The table below lists the maximum atomic spin moment and maximum gap near the Fermi level of 8 point defects in crystals that contain indium, calculated at the PBE0 level with the unnamed plane-wave code. The crystal structures were relaxed beforehand with PBE.

<table>
<tr><th>crystal</th><th>crystal structure</th><th>defect</th><th>max. spin moment of an atom (μB)</th><th>max. gap near the Fermi level (eV)</th></tr>
<tr><td>Al2Ga3In3N8</td><td>Cm</td><td>Hg-doped, cell of 32 atoms</td><td>0.24</td><td>0.89</td></tr>
<tr><td>ScInN2</td><td>P4/mmm</td><td>Sc vacancy, cell of 31 atoms</td><td>0.17</td><td>1.25</td></tr>
<tr><td>ScGaIn2O6</td><td>R3</td><td>Pb-doped, cell of 40 atoms</td><td>0.15</td><td>1.66</td></tr>
<tr><td>AlGaIn2N4</td><td>P3m1</td><td>In vacancy (site 1 of 2), cell of 31 atoms</td><td>0.67</td><td>1.77</td></tr>
<tr><td>Sc3InN4</td><td>Pmm2</td><td>Mn-doped, +2% biaxial strain in the (001) plane, cell of 32 atoms</td><td>3.50</td><td>2.32</td></tr>
<tr><td>LiInTl2F6</td><td>Fm-3m</td><td>Sn-doped, cell of 40 atoms</td><td>0.20</td><td>2.62</td></tr>
<tr><td>Al3InO6</td><td>R3</td><td>Al vacancy (site 1 of 3), cell of 39 atoms</td><td>0.53</td><td>3.29</td></tr>
<tr><td>CsInWMoO8</td><td>P3m1</td><td>Cs interstitial, cell of 37 atoms</td><td>0.15</td><td>4.57</td></tr>
</table>

The largest maximum gap near the Fermi level belongs to the Cs interstitial in CsInWMoO8 (4.57 eV) and the smallest to Hg-doped Al2Ga3In3N8 (0.89 eV). The maximum atomic spin moment shows no clear dependence on the maximum gap near the Fermi level in these results. The 4 crystals that contain nitrogen have a mean maximum gap near the Fermi level of 1.56 eV, against 3.04 eV for the remainder.